The table below lists the distance to the site's neighbours, change in volume per atom and density of states near the Fermi level of 6 boron-doped crystals, calculated with r2SCAN+D3(BJ) in the unnamed code.

| crystal | crystal structure | defect | mean distance to neighbours (Å) | change in volume (%) | DOS within 0.4 eV of the Fermi level (states/eV per atom) |
|---|---|---|---|---|---|
| ZrHf3Nb4N8 | P-6m2 | B-doped, cell of 32 atoms | 2.2399 | 1.0 | 0.36 |
| HfTa2C3 | I4/mmm | B-doped, cell of 30 atoms | 2.2682 | 0.6 | 0.28 |
| MoN | WC type | B-doped, cell of 36 atoms | 2.1908 | 0.4 | 0.50 |
| ZrMoN2 | P-6m2 | B-doped, cell of 36 atoms | 2.2851 | 0.5 | 0.46 |
| Hf2TiC3 | I4/mmm | B-doped, cell of 30 atoms | 2.3152 | 0.7 | 0.16 |
| SnO | P4/nmm | B-doped, cell of 32 atoms | 1.7295 | −0.8 | 0.10 |

Of all entries, B-doped SnO has the lowest density of states near the Fermi level at 0.10 states/eV per atom, and B-doped MoN the highest at 0.50 states/eV per atom. No clear connection between the distance to the site's neighbours and the density of states near the Fermi level can be seen among these crystals. B-doped HfTa2C3 and B-doped ZrMoN2 have nearly the same distance to the site's neighbours, 2.2682 Å and 2.2851 Å, but clearly different densities of states near the Fermi level, 0.28 states/eV per atom and 0.46 states/eV per atom. The 3 crystals that contain nitrogen have a mean density of states near the Fermi level of 0.44 states/eV per atom, and the others one of 0.18 states/eV per atom.